Calculated elastic constant C44, density, longitudinal speed of sound and bulk modulus of crystals that contain cadmium

The following data cover 11 crystals that contain cadmium. For each crystal they give the elastic constant C44, density, longitudinal speed of sound and bulk modulus, calculated with PET-OMAD-S in UPET 0.3.1.

| crystal | structure | C44 (GPa) | density (g/cm³) | longitudinal speed of sound (km/s) | bulk modulus (GPa) |
|---|---|---|---|---|---|
| CdSe | NiAs type | 7 | 7.01 | 3.5 | 69 |
| Zn2CdO3 | P3m1 | 23 | 6.15 | 5.1 | 124 |
| CdPbSe2 | P4/mmm | 15 | 7.78 | 3.4 | 56 |
| Al2CdS4 | I-4 | 32 | 3.16 | 4.7 | 41 |
| Cd2HgTe2Se | I-4m2 | 18 | 6.52 | 3.0 | 43 |
| Cd8TeSe3S4 | P3m1 | 13 | 5.33 | 3.7 | 53 |
| MgCdC2O6 | R-3 | 41 | 4.14 | 6.4 | 106 |
| CdPb2Te2S | P-3m1 | 27 | 7.89 | 3.1 | 48 |
| CdPtF6 | R-3 | 27 | 6.26 | 2.8 | 28 |
| Zn2CdS3 | I-4m2 | 37 | 4.49 | 4.9 | 70 |
| GaCdSbSe | R3m | 18 | 5.61 | 3.7 | 48 |

Of the crystals listed, CdPb2Te2S has the highest density, at 7.89 g/cm³. The lowest density belongs to Al2CdS4, at 3.16 g/cm³. Where the density is higher, the longitudinal speed of sound is usually lower.

The trend does not hold for CdPbSe2 relative to CdPtF6. The density is higher for CdPbSe2 (7.78 g/cm³) than for CdPtF6 (6.26 g/cm³). The longitudinal speed of sound of CdPbSe2 (3.4 km/s) is nonetheless higher than that of CdPtF6 (2.8 km/s). The tendency also fails for Zn2CdO3 and Al2CdS4. Of the two, Zn2CdO3 has the higher density, at 6.15 g/cm³, while Al2CdS4 has 3.16 g/cm³. The longitudinal speed of sound of Zn2CdO3, at 5.1 km/s, is higher than that of Al2CdS4, at 4.7 km/s. With 6.15 g/cm³ and 6.26 g/cm³, the densities of Zn2CdO3 and CdPtF6 are close. Their longitudinal speeds of sound of 5.1 km/s and 2.8 km/s are not.